### Computed formation energy, density and volume per atom for crystals that contain thallium

Using PET-OMat-S in UPET, formation energy, density and volume per atom were calculated for 14 crystals that contain thallium, and the table gives the results. Mean atomic masses are taken from the formula and are not results of the calculations.

| crystal | structure | formation energy (eV/atom) | density (g/cm³) | volume per atom (Å³) | mean atomic mass (u) |
|---|---|---|---|---|---|
| TlCu4S3 | P4/mmm | -0.22 | 6.5 | 17.7 | 69 |
| Tl2Pt | I4/mcm | -0.07 | 14.2 | 23.5 | 201 |
| Tl2CuAgSn4P8 | C2 | 0.01 | 5.3 | 25.4 | 81 |
| InTlCu2Se4 | P222_1 | -0.33 | 6.1 | 26.0 | 95 |
| TlSe | CsCl type | -0.08 | 8.8 | 26.7 | 142 |
| Tl3AsSe3 | R3m | -0.32 | 7.0 | 31.4 | 132 |
| NbTl6AsSe8 | P-43m | -0.42 | 6.5 | 32.5 | 127 |
| Tl5AgSe3 | P-62m | -0.24 | 7.7 | 32.7 | 152 |
| K2InTl | F-43m | -0.06 | 4.7 | 34.9 | 99 |
| TlAgI2 | I4/mcm | -0.56 | 6.6 | 35.6 | 142 |
| Tl2GeI3Cl3 | R3m | -0.78 | 4.8 | 37.2 | 108 |
| TlSe | zinc blende | -0.19 | 6.1 | 38.3 | 142 |
| In3TlBi2Sb2 | Cm | 0.01 | 6.4 | 39.1 | 151 |
| TlBi | zinc blende | 0.21 | 8.0 | 43.1 | 207 |

As a rule, a higher mean atomic mass goes with a higher density in this table. Tl2GeI3Cl3 runs against this: its mean atomic mass is higher than that of TlCu4S3 (108 u against 69 u), yet its density, 4.8 g/cm³, is lower than the 6.5 g/cm³ of TlCu4S3. Why is Tl2GeI3Cl3 less dense than TlCu4S3 despite its heavier atoms? Its volume per atom is 37.2 Å³, against 17.7 Å³ for TlCu4S3, and since density is mean atomic mass over volume per atom, this larger volume is the reason. Comparing In3TlBi2Sb2 with Tl3AsSe3 gives a further exception: the mean atomic mass is higher for In3TlBi2Sb2 (151 u) than for Tl3AsSe3 (132 u), but the density is lower for In3TlBi2Sb2 (6.4 g/cm³) than for Tl3AsSe3 (7.0 g/cm³). Comparing volumes per atom, 39.1 Å³ for In3TlBi2Sb2 and 31.4 Å³ for Tl3AsSe3, shows why In3TlBi2Sb2 is the less dense crystal despite its heavier atoms. Density is mean atomic mass divided by volume per atom, and here the volume difference wins. Tl2Pt shows the highest density here (14.2 g/cm³), K2InTl the lowest (4.7 g/cm³).